Computed maximum zone-centre phonon frequency without LO shift, effective electron mass and refractive index for crystals that contain silicon

Listed below are 8 crystals that contain silicon together with their maximum zone-centre phonon frequency without LO shift, effective electron mass and refractive index. These quantities were computed at the PBEsol level, and Quantum ESPRESSO 7.5 was used for all calculations.

| crystal | structure | max. phonon at Γ, no LO shift (cm⁻¹) | electron mass (mₑ) | long-wavelength refractive index |
|---|---|---|---|---|
| SiGe3O8 | C2/m | 847 | 0.288 | 2.043 |
| HfSi4GeN8 | F-43m | 1030 | 0.309 | 2.533 |
| SiSnC2 | P3m1 | 845 | 0.332 | 2.889 |
| SiGeO4 | P-42_1m | 873 | 0.341 | 1.977 |
| SiO2 | rutile | 932 | 0.438 | 1.865 |
| Si2N2O | Cmc2_1 | 1057 | 0.460 | 1.844 |
| HfSiO4 | P-6m2 | 1173 | 0.656 | 1.496 |
| Li2TiSiO5 | P4/nmm | 988 | 2.004 | 1.892 |

A higher refractive index is generally accompanied by a lower maximum zone-centre phonon frequency without LO shift, although the trend is not strict. This tendency does not hold for HfSi4GeN8 and SiGeO4. Although HfSi4GeN8 has the higher refractive index of the two (2.533 against 1.977), its maximum zone-centre phonon frequency without LO shift, 1030 cm⁻¹, is higher than that of SiGeO4, 873 cm⁻¹.